**A table of phonon-limited resistivity at 300 K and electron mean free path at 300 K for crystals that contain molybdenum**

Consider the 10 crystals that contain molybdenum in the table below, whose phonon-limited resistivity at 300 K and electron mean free path at 300 K have been obtained from PBEsol calculations run in the unnamed code. The mean atomic mass is simply obtained from the formula of each crystal, not from the calculations.

```
crystal,resistivity from phonons at 300 K (μΩ cm),mean atomic mass (u),electron mean free path at 300 K (nm)
ZrMoN2 (P-6m2),79.2,53.80,2
TiMoN (Imma),41.8,52.61,3
TaMo3N4 (P-6m2),32.6,65.60,3
TaMoCS (P3m1),31.3,80.24,3
HfMoN2 (P312),60.9,75.61,4
NiMo3 (Cu3Au type),11.4,86.64,6
W3Mo5 (Im-3m),5.8,128.91,14
TiMo7 (P4/mmm),6.6,89.94,14
V3Mo5 (Im-3m),4.9,79.07,15
Ta2WMo3 (P4/mmm),4.3,138.93,20
```

The phonon-limited resistivity at 300 K ranges from 4.3 μΩ cm for Ta2WMo3 up to 79.2 μΩ cm for ZrMoN2. If we order the crystals by electron mean free path at 300 K, the phonon-limited resistivity at 300 K mostly decreases along the list, so a longer electron mean free path at 300 K tends to come with a lower phonon-limited resistivity at 300 K. HfMoN2 and TaMo3N4 go against this tendency. HfMoN2 has the longer electron mean free path at 300 K (4 nm against 3 nm), yet its phonon-limited resistivity at 300 K is higher: 60.9 μΩ cm against 32.6 μΩ cm. For the 4 crystals that contain nitrogen, the phonon-limited resistivity at 300 K averages 53.6 μΩ cm, whereas the remaining crystals have a mean of 10.7 μΩ cm.